### Crystals of four elements, calculated net spin moments per atom

The following net spin moments per atom values were obtained from VASP 6.6.1 calculations with PBE. The set comprised 18 crystals of four elements. The crystal structures had been relaxed with PBEsol beforehand. The mean atomic mass was not a result of the calculations. It followed from the chemical formula.

```json
[
  {"crystal": "MgAl4CuO8 (F-43m)", "mean atomic mass (u)": 23.13, "net moment per atom (μB)": 0.071},
  {"crystal": "LiCr4AsO8 (I-4m2)", "mean atomic mass (u)": 29.85, "net moment per atom (μB)": 0.000},
  {"crystal": "TiCrCN (Pmmm)", "mean atomic mass (u)": 31.47, "net moment per atom (μB)": 0.000},
  {"crystal": "ZrTi5CrN7 (I4mm)", "mean atomic mass (u)": 34.33, "net moment per atom (μB)": 0.151},
  {"crystal": "ZnCdNi4O8 (F-43m)", "mean atomic mass (u)": 38.61, "net moment per atom (μB)": 0.285},
  {"crystal": "ZrVCN (P3m1)", "mean atomic mass (u)": 42.05, "net moment per atom (μB)": 0.137},
  {"crystal": "Sr2MnTeO6 (C2/m)", "mean atomic mass (u)": 45.38, "net moment per atom (μB)": 0.500},
  {"crystal": "TiFe2BiO6 (R3)", "mean atomic mass (u)": 46.45, "net moment per atom (μB)": 0.006},
  {"crystal": "Co2WSnO7 (Cm)", "mean atomic mass (u)": 48.40, "net moment per atom (μB)": 0.545},
  {"crystal": "La2VZnO6 (P4/mmm)", "mean atomic mass (u)": 49.01, "net moment per atom (μB)": 0.094},
  {"crystal": "Sr2HfRuO6 (C2/m)", "mean atomic mass (u)": 55.08, "net moment per atom (μB)": 0.200},
  {"crystal": "NbFeCoSi (F-43m)", "mean atomic mass (u)": 58.94, "net moment per atom (μB)": 0.493},
  {"crystal": "VPb2SbO6 (P4/mmm)", "mean atomic mass (u)": 68.31, "net moment per atom (μB)": 0.163},
  {"crystal": "ScCr2CuSe6 (R3)", "mean atomic mass (u)": 68.63, "net moment per atom (μB)": 0.458},
  {"crystal": "MnFeNi9Pt (P4mm)", "mean atomic mass (u)": 69.51, "net moment per atom (μB)": 0.992},
  {"crystal": "La4MnFe3Si4 (I-42m)", "mean atomic mass (u)": 74.20, "net moment per atom (μB)": 0.198},
  {"crystal": "MnCoNiPt (Pmmm)", "mean atomic mass (u)": 91.91, "net moment per atom (μB)": 1.101},
  {"crystal": "MnFe2Ni6Pt3 (Pmm2)", "mean atomic mass (u)": 92.00, "net moment per atom (μB)": 1.214}
]
```

The mean atomic mass of ScCr2CuSe6 (68.63 u) was close to that of MnFeNi9Pt (69.51 u), while the net spin moment per atom differed markedly, at 0.458 μB and 0.992 μB. Crystals with a higher mean atomic mass generally had a larger net spin moment per atom as well.

The trend did not hold for VPb2SbO6 compared with Sr2MnTeO6. Although VPb2SbO6 had the higher mean atomic mass (68.31 u versus 45.38 u), its net spin moment per atom (0.163 μB) was smaller than that of Sr2MnTeO6 (0.500 μB). The mean net spin moment per atom was 1.102 μB among the 3 crystals that contain platinum and 0.220 μB among the rest.